I calculated ionisation energy, electron affinity and minimum direct gap for 15 films with (110) faces with PBE0@PBE, using GPAW. The results are collected in the table below. Before these calculations, I had relaxed the crystal structures with LDA.

| crystal | crystal structure | film | ionisation energy (eV) | electron affinity (eV) | minimum direct gap (eV) |
|---|---|---|---|---|---|
| BaS(110) | rock salt | 4.4 Å | 5.02 | 0.998 | 4.0 |
| GaSb(110) | zinc blende | 12.8 Å | 5.07 | 3.434 | 2.1 |
| InSb(110) | – | 11 Å, Sb at the surface | 5.13 | 3.390 | 1.9 |
| In5Sb3P2(110) | – | 11 Å, P at the surface | 5.38 | 3.933 | 1.4 |
| InP(110) | zinc blende | 12.4 Å | 5.91 | 3.458 | 2.5 |
| SiC(110) | zinc blende | 4.6 Å, H-capped | 6.26 | 1.892 | 4.5 |
| CsCl(110) | – | 8 Å, Cs at the surface | 6.81 | 0.489 | 6.3 |
| GaN(110) | zinc blende | 7.9 Å | 6.97 | 3.385 | 3.6 |
| CsRb2Cl3(110) | – | 8 Å, Rb at the surface | 7.02 | 0.743 | 6.3 |
| CsTl2Cl3(110) | – | 8 Å, Tl at the surface | 7.28 | 3.180 | 4.5 |
| SiS2(110) | I-42d | 17.1 Å | 7.81 | 3.642 | 4.3 |
| Ta2O5(110) | Cmmm | 11.0 Å | 8.08 | 3.099 | 5.5 |
| CsAg2Cl3(110) | – | 8 Å, Ag at the surface | 8.29 | 5.503 | 2.9 |
| CaF2(110) | fluorite | 15.1 Å | 8.87 | 0.481 | 8.4 |
| SiO2(110) | – | 12 Å, O at the surface | 9.59 | 2.998 | 6.7 |

Of all the crystals, CsAg2Cl3(110) has the largest electron affinity, at 5.503 eV, and CaF2(110) has the smallest, at 0.481 eV. As a rule, the minimum direct gap is smaller where the electron affinity is larger, though not in every case. This does not hold for SiS2(110) and InSb(110). Although SiS2(110) has the larger electron affinity (3.642 eV against 3.390 eV), its minimum direct gap of 4.3 eV is larger than that of InSb(110), 1.9 eV. I record a further deviation for Ta2O5(110) relative to BaS(110): the electron affinity of Ta2O5(110) (3.099 eV) is larger than that of BaS(110) (0.998 eV), whereas the minimum direct gap of Ta2O5(110) (5.5 eV) is larger than that of BaS(110) (4.0 eV).